# Density, effective electron mass and formation energy of crystals of three elements

Here we have 8 crystals of three elements, and for each one the table lists the density, effective electron mass and formation energy, which we calculated with PBE in GPAW.

```
crystal	structure	density (g/cm³)	electron mass (mₑ)	formation energy (eV/atom)
AgPS3	C2/m	3.08	1.4	-0.17
Pb4Te3Se	P3m1	6.36	0.3	-0.34
LiPS3	C2/m	2.03	1.7	-0.58
Zn5HgS6	P3m1	4.70	0.1	-0.70
ScInN2	R3m	5.12	0.2	-0.74
AlGaS3	C2/m	3.28	0.2	-0.83
Ge2CO6	C2	4.01	0.5	-1.33
CsNaF2	R-3m	4.00	0.4	-2.55
```

Formation energy and effective electron mass don't seem to be connected in any clear way for these crystals. For the formation energy, the 4 crystals that contain sulfur give a mean of −0.57 eV/atom, and all the others a mean of −1.24 eV/atom. The formation energy spans from −2.55 eV/atom for CsNaF2 up to −0.17 eV/atom for AgPS3.